Using SevenNet-l3i5 in SevenNet, volume per atom and density were calculated for 11 crystals that contain titanium, and the table gives the results. The mean atomic mass needs no calculation of the crystal, since the formula fixes it. Not all of these crystals are known to exist outside calculations. Results of this kind do not show which ones can be made.

\begin{tabular}{lrrr}
\hline
crystal & volume per atom (Å³) & density (g/cm³) & mean atomic mass (u) \\
\hline
TiW5 (Cmmm) & 16.15 & 16.57 & 161.2 \\
TiPtGe (half-Heusler) & 17.90 & 9.76 & 105.2 \\
ZrTi3Se8 (P-4m2) & 23.79 & 5.04 & 72.2 \\
TiPbSO2 (P4/mmm) & 15.64 & 6.78 & 63.8 \\
Hf3TiO8 (Amm2) & 11.00 & 8.95 & 59.3 \\
TiMoN2 (R-3m) & 9.95 & 7.17 & 43.0 \\
HfTiGe2O8 (I-4m2) & 11.32 & 6.11 & 41.6 \\
LuScTi2O6 (P-3m1) & 12.04 & 5.68 & 41.2 \\
Ti2O (CdI2 type) & 12.33 & 5.02 & 37.2 \\
SrSc2TiO6 (R32) & 12.92 & 4.13 & 32.1 \\
CaTiO3 (Cmcm) & 11.50 & 3.93 & 27.2 \\
\hline
\end{tabular}

At the top of the range, TiW5 reaches a density of 16.57 g/cm³. At the bottom stands CaTiO3 with 3.93 g/cm³. Crystals with a higher density mostly have a higher mean atomic mass as well, though not without exceptions.

Compare TiMoN2 with ZrTi3Se8: TiMoN2 has the higher density, 7.17 g/cm³ against 5.04 g/cm³, and still its mean atomic mass (43.0 u) is lower than that of ZrTi3Se8 (72.2 u). Why is ZrTi3Se8 less dense than TiMoN2 despite its heavier atoms? Its volume per atom is 23.79 Å³, against 9.95 Å³ for TiMoN2, and since density is mean atomic mass over volume per atom, this larger volume is the reason.